# Net spin moment per atom and work function for a set of single layers

For 8 single layers, we calculated the net spin moment per atom and work function with r2SCAN in the unnamed plane-wave code, and the results are collected in the table below. For the geometries, we relied on an earlier relaxation with PBEsol.

```
crystal      net moment per atom (μB)  work function (eV)
ReW2MoSe4S4                      0.08                 3.9
ReW2MoSe8                        0.08                 3.8
VNi3Te8                          0.16                 4.6
TiPO3                            0.20                 4.3
CrNiS2Br2                        0.54                 5.7
CoPd5Br2                         0.55                 5.3
MnFeCl4                          1.50                 5.3
MnFeBr4                          1.50                 5.2
```

At 5.7 eV, the work function of CrNiS2Br2 is the largest in the table. That of ReW2MoSe8, 3.8 eV, is the smallest. There is a clear tendency for the net spin moment per atom to be larger in crystals whose work function is larger.

Exceptions do occur. CrNiS2Br2 has a larger work function than MnFeBr4 (5.7 eV against 5.2 eV), yet its net spin moment per atom is smaller (0.54 μB against 1.50 μB). Averaged over the 3 crystals that contain bromine, the work function is 5.4 eV. The remaining ones average 4.4 eV.